**Computed band gap, surface energy, work function and mean nearest-neighbour distance of films with (11-20) faces**

Using GPAW with PBEsol, we computed the band gap, surface energy, work function and mean nearest-neighbour distance of 15 films with (11-20) faces. The results are listed in the table.

\begin{tabular}{lrrrrrr}
\hline
crystal & crystal structure & film & band gap (eV) & surface energy (J/m²) & work function (eV) & mean nearest-neighbour distance (Å) \\
\hline
S(11-20) & Pm-3m & 12.5 Å & 0.0 & 0.33 & 5.2 & 2.4568 \\
Ba2N(11-20) & R-3m & 5.9 Å & 0.0 & 0.41 & 2.2 & 2.4878 \\
BaZrPI(11-20) & R3m & 4.1 Å & 0.0 & 0.67 & 2.5 & 2.7505 \\
PtPb(11-20) & NiAs type & 4.3 Å & 0.0 & 0.69 & 4.2 & 2.7535 \\
LiGaGe(11-20) & P6\_3mc & 8.4 Å & 0.0 & 0.77 & 3.8 & 2.5621 \\
SrAlGa(11-20) & P-6m2 & 4.4 Å & 0.0 & 0.94 & 3.1 & 2.7155 \\
InAuPdSn(11-20) & P3m1 & 8.4 Å & 0.0 & 0.99 & 4.4 & 2.6885 \\
Ga13C2(11-20) & R-3m & 7.6 Å & 0.0 & 1.04 & 4.1 & 2.1881 \\
Al2GaCu2(11-20) & P3m1 & 6.2 Å & 0.0 & 1.05 & 4.5 & 2.4820 \\
NbSi2B(11-20) & R3m & 6.2 Å & 0.0 & 1.47 & 4.0 & 2.1110 \\
Ga3InC3(11-20) & P-6m2 & 6.9 Å & 0.0 & 1.49 & 4.5 & 2.0009 \\
NiIrSi4(11-20) & R-3m & 5.9 Å & 0.0 & 1.56 & 4.9 & 2.3256 \\
MgGeN2(11-20) & R-3m & 4.4 Å & 0.0 & 2.46 & 4.2 & 2.0035 \\
TaN(11-20) & WC type & 8.8 Å & 0.0 & 3.49 & 4.5 & 2.1455 \\
TiWC(11-20) & P3m1 & 6.0 Å & 0.0 & 3.65 & 3.7 & 2.0461 \\
\hline
\end{tabular}

Of all the crystals in the table, PtPb(11-20) had the largest mean nearest-neighbour distance (2.7535 Å), and Ga3InC3(11-20) had the smallest mean nearest-neighbour distance (2.0009 Å). Crystals with a larger mean nearest-neighbour distance tended to have a lower surface energy. An exception to this was SrAlGa(11-20): its mean nearest-neighbour distance (2.7155 Å) was larger than that of S(11-20) (2.4568 Å), but its surface energy (0.94 J/m²) was higher than that of S(11-20) (0.33 J/m²).